## Mean nearest-neighbour distance, density of states near the Fermi level, formation energy and density, crystals of space group I-4m2

The table lists mean nearest-neighbour distance, density of states near the Fermi level, formation energy and density for 6 crystals of space group I-4m2. All values are calculated with PBE in VASP.

```
crystal    mean nearest-neighbour distance (Å)  DOS within 0.2 eV of the Fermi level (states/eV per atom)  formation energy (eV/atom)  density (g/cm³)
GePb                                     2.980                                                      0.550                      0.2946             8.80
FeCoNi2                                  2.491                                                      1.061                     -0.0304             8.70
TiCu2Ag                                  2.714                                                      0.854                      0.0605             8.03
LaGaGe                                   2.739                                                      0.389                     -0.7345             6.57
RbFeNiAs2                                2.572                                                      0.520                     -0.3616             5.50
CaNiPCl                                  2.504                                                      0.641                     -0.7052             3.35
```

Mostly, a crystal with a higher density also has a higher formation energy. For FeCoNi2 the density is higher than for TiCu2Ag (8.70 g/cm³, 8.03 g/cm³), but the formation energy is lower (-0.0304 eV/atom, 0.0605 eV/atom). GePb has the highest formation energy (0.2946 eV/atom), and LaGaGe has the lowest formation energy (-0.7345 eV/atom).

PBE generally yields volumes a little larger than measured ones, and densities correspondingly a little too low.